Table of ionisation energy, electron affinity, surface energy and band gap: films with (10-10) faces

LDA calculations in VASP gave the ionisation energy, electron affinity, surface energy and band gap listed here for 7 films with (10-10) faces.

| crystal | crystal structure | film | ionisation energy (eV) | electron affinity (eV) | surface energy (J/m²) | band gap (eV) |
|---|---|---|---|---|---|---|
| AlAs(10-10) | wurtzite | 3.4 Å | 5.8 | 3.4 | 0.684 | 2.4 |
| MgTe(10-10) | wurtzite | 7.9 Å | 6.0 | 3.6 | 0.382 | 2.5 |
| GaP(10-10) | wurtzite | 9.9 Å | 5.4 | 4.1 | 0.855 | 1.3 |
| AlP(10-10) | wurtzite | 13.3 Å | 5.8 | 4.2 | 0.951 | 1.6 |
| ZnS(10-10) | P6_3mc | 4.3 Å | 5.1 | 4.4 | 1.015 | 0.7 |
| GeS2(10-10) | P3_221 | 11.5 Å | 6.3 | 4.5 | 0.074 | 1.8 |
| InN(10-10) | wurtzite | 9.1 Å | 5.4 | 5.1 | 1.504 | 0.3 |

The ionisation energy is highest for GeS2(10-10), at 6.3 eV, and lowest for ZnS(10-10), at 5.1 eV. Crystals with a higher surface energy mostly have a lower ionisation energy. AlP(10-10) goes against this: its surface energy is higher than that of GaP(10-10) (0.951 J/m² against 0.855 J/m²), yet its ionisation energy is higher (5.8 eV against 5.4 eV).